### Crystals of three elements: minimum direct gap, effective electron mass, mean nearest-neighbour distance and effective hole mass

For 6 crystals of three elements the calculated minimum direct gap, effective electron mass, mean nearest-neighbour distance and effective hole mass are given below. The calculations used PBEsol and were run in GPAW 26.7.0.

```
crystal  structure  minimum direct gap (eV)  electron mass (mₑ)  mean nearest-neighbour distance (Å)  hole mass (mₑ)
Si5SnC6         C2                     1.43               0.291                                1.907            0.52
TiGe3O6     P4/mmm                     1.87               0.275                                2.029            1.42
Hf5SiN8      F-43m                     1.08               0.267                                2.002            0.72
NaAgBr2       P3m1                     1.55               0.265                                2.885            0.99
LiInSe2      I-42d                     1.60               0.205                                2.551            0.42
MgGeAs2     Pna2_1                     0.79               0.076                                2.471            0.18
```

Broadly, a larger mean nearest-neighbour distance comes with a smaller effective electron mass in this table, although the pattern is not strict. Compare NaAgBr2 and MgGeAs2: mean nearest-neighbour distance 2.885 Å and 2.471 Å, effective electron mass 0.265 mₑ and 0.076 mₑ. Here the crystal with the larger mean nearest-neighbour distance has the larger effective electron mass, against the trend. The mean nearest-neighbour distance is largest for NaAgBr2, with 2.885 Å, and smallest for Si5SnC6, with 1.907 Å.